For 17 crystals that contain lithium, the table gives the formation energy and band gap obtained from r2SCAN calculations in GPAW.

```
crystal             formation energy (eV/atom)  band gap (eV)
LiBr (CsCl type)                       −1.5435           3.88
Li5PS4Cl2 (Amm2)                       −1.4008           3.09
LiScAg2Cl6 (Fm-3m)                     −1.4311           2.20
Li2PtCl6 (Fm-3m)                       −1.1036           1.88
Li6BiSb (P4/mmm)                       −0.6714           0.77
Ba2Li2CS (P-6m2)                       −0.5136           0.69
LiPSe2 (C2/m)                          −0.5687           0.23
LiCu3 (I4/mmm)                         −0.0044           0.00
CaLiGaAs2 (P3m1)                       −0.9065           0.00
LiCoIrSi (F-43m)                       −0.5088           0.00
LiAg2Sn (Heusler)                      −0.1936           0.00
Li2GaAu (F-43m)                        −0.5286           0.00
Li3SbTe4 (Cmmm)                        −0.5633           0.00
LiBi (P4/mmm)                          −0.3931           0.00
LiLaCdAs2 (Pmmm)                       −0.8649           0.00
Li4PbP2 (R-3m)                         −0.4481           0.00
Li3AgPd2H4 (Amm2)                      −0.3258           0.00
```

The formation energy ranges from −1.5435 eV/atom for LiBr to −0.0044 eV/atom for LiCu3. Where the band gap is larger, the formation energy is usually lower. With a band gap of 0.69 eV, Ba2Li2CS exceeds CaLiGaAs2 (0.00 eV) in this respect, yet the formation energy of Ba2Li2CS, −0.5136 eV/atom, is higher than that of CaLiGaAs2, −0.9065 eV/atom.